Single layers, calculated effective hole mass and band gap

Given below: effective hole mass and band gap of 14 single layers. All values were calculated with r2SCAN, using VASP. The geometries used here come from a relaxation with PBE+D3(BJ).

| crystal | hole mass (mₑ) | band gap (eV) |
|---|---|---|
| ZrNCl | 2.172 | 2.2 |
| TeO2 | 0.690 | 2.9 |
| Mo2SeS3 | 0.593 | 1.8 |
| WMoSe4 | 0.531 | 1.6 |
| WMoSeS3 | 0.514 | 1.9 |
| Bi2Sb4Te6Se3 | 0.473 | 1.0 |
| WSeS | 0.471 | 1.9 |
| SiPbCS | 0.454 | 0.8 |
| WS2 | 0.409 | 2.0 |
| HfSn2S6 | 0.396 | 1.4 |
| GaB3AsN3 | 0.246 | 0.7 |
| Sb2Te3 | 0.209 | 1.0 |
| CrGeTe3 | 0.204 | 0.5 |
| ZrSe2 | 0.193 | 0.7 |

ZrNCl has the largest effective hole mass in the table, 2.172 mₑ, and ZrSe2 the smallest, 0.193 mₑ. Crystals with a larger effective hole mass mostly have a larger band gap as well.

This does not hold for WMoSe4 and WS2. The effective hole mass of WMoSe4, 0.531 mₑ, exceeds the 0.409 mₑ of WS2, but the band gap of WMoSe4 is smaller: 1.6 eV against 2.0 eV. Likewise, SiPbCS has a larger effective hole mass than HfSn2S6 (0.454 mₑ compared with 0.396 mₑ), whereas its band gap is smaller (0.8 eV compared with 1.4 eV).